Below are calculated values of Debye temperature and longitudinal speed of sound for 16 crystals that contain oxygen. The calculations used SevenNet-0 in SevenNet.

| crystal | structure | elastic Debye temperature (K) | longitudinal speed of sound (km/s) |
|---|---|---|---|
| GdSiO | R-3m | 274 | 4.2 |
| CdPbO3 | R-3 | 276 | 4.3 |
| Ba8ZrHfO12 | R-3 | 302 | 4.5 |
| Sr2CuTeO6 | I4/m | 312 | 5.0 |
| BaSrIn2O5 | Cm | 340 | 5.1 |
| Y2O3 | P-3m1 | 368 | 6.0 |
| Fe2TeSO8F2 | C2 | 381 | 4.7 |
| TaNbO4 | Pmn2_1 | 431 | 6.1 |
| LaAlO3 | R-3c | 459 | 6.3 |
| KNaGa2O4 | P-1 | 473 | 6.2 |
| BaGe2PbO6 | P4/mmm | 475 | 5.8 |
| LuTaSiGeO8 | I-4m2 | 494 | 6.5 |
| KEuHfNbO6 | P4_2/mmc | 512 | 6.6 |
| MgAlInO4 | R3m | 518 | 7.0 |
| KLiTa2O6 | Cmmm | 541 | 6.3 |
| Mg2Al3InO8 | Cm | 597 | 7.8 |

- Sorting by longitudinal speed of sound roughly sorts by Debye temperature in the same direction. The match is not exact.
- BaSrIn2O5 and Fe2TeSO8F2 do not fit the tendency. The longitudinal speed of sound is 5.1 km/s for BaSrIn2O5 and 4.7 km/s for Fe2TeSO8F2. The Debye temperature is 340 K for BaSrIn2O5 and 381 K for Fe2TeSO8F2, so the Debye temperature of BaSrIn2O5 is lower.
- The mean Debye temperature is 525 K for the 3 crystals that contain aluminium. It is 398 K for the remaining ones.
- The highest Debye temperature here is 597 K, for Mg2Al3InO8. The lowest is 274 K, for GdSiO.